### Crystals of three elements: calculated minimum optical phonon frequency and formation energy

We calculated the minimum optical phonon frequency and formation energy of 12 crystals of three elements with AM05 in VASP 6.6.1. The results are collected in the table below.

| crystal | structure | min. optical phonon at Γ (cm⁻¹) | formation energy (eV/atom) |
|---|---|---|---|
| TiTaNb2 | P4mm | 96.62 | 0.036 |
| MnNiSb | half-Heusler | 186.58 | −0.167 |
| TiRu2Mo | P4/mmm | 134.70 | −0.256 |
| CuAgCl2 | R3m | 21.45 | −0.324 |
| MgAuSb | half-Heusler | 123.17 | −0.426 |
| TiTaRu2 | P4/mmm | 130.80 | −0.521 |
| TaNi2Si2 | I4/mmm | 139.62 | −0.607 |
| MgPtSb | half-Heusler | 137.03 | −0.677 |
| HfPdGe | half-Heusler | 172.02 | −0.752 |
| ThPtSn | half-Heusler | 113.52 | −1.047 |
| ScPtSb | half-Heusler | 157.75 | −1.168 |
| YPtSb | half-Heusler | 131.83 | −1.211 |

Of all crystals in the table, TiTaNb2 has the highest formation energy and YPtSb the lowest. For these crystals, the minimum optical phonon frequency and the formation energy are not related in any obvious way. The minimum optical phonon frequency of TiTaRu2 is 130.80 cm⁻¹ and that of YPtSb is 131.83 cm⁻¹, almost the same. Their formation energies, −0.521 eV/atom and −1.211 eV/atom, differ clearly. Split the table in two groups. The 4 crystals that contain platinum have a mean formation energy of −1.026 eV/atom, and all others have a mean of −0.377 eV/atom.